For 6 elemental crystals, the density, volume per atom, minimum optical phonon frequency and maximum zone-centre phonon frequency without LO shift were calculated with CHGNet 0.3.0 in the chgnet package. The values are given below.

```
crystal     density (g/cm³)  volume per atom (Å³)  min. optical phonon at Γ (cm⁻¹)  max. phonon at Γ, no LO shift (cm⁻¹)
Mg (hcp)                1.8                22.846                            85.71                                 165.9
Be (hcp)                1.9                 8.087                           225.04                                 527.0
Si (Cmcm)               2.1                22.166                            44.00                                 375.3
Sr (hcp)                2.7                54.842                            43.64                                  86.9
Hf (hcp)               13.2                22.375                            35.05                                  92.5
Ir (Fd-3m)             20.4                15.662                           -92.48                                 288.1
```

The volume per atom ranges from 8.087 Å³ for Be to 54.842 Å³ for Sr. Where the volume per atom is larger, the maximum zone-centre phonon frequency without LO shift is mostly lower. Against the tendency, the maximum zone-centre phonon frequency without LO shift of Mg is higher than that of Hf (165.9 cm⁻¹ against 92.5 cm⁻¹), although Mg has the larger volume per atom (22.846 Å³ against 22.375 Å³). Si and Hf have nearly the same volume per atom (22.166 Å³ and 22.375 Å³) but clearly different maximum zone-centre phonon frequencies without LO shift (375.3 cm⁻¹ and 92.5 cm⁻¹). A negative value in the phonon frequency table is to be read as an imaginary frequency. This means the structure is not stable as given.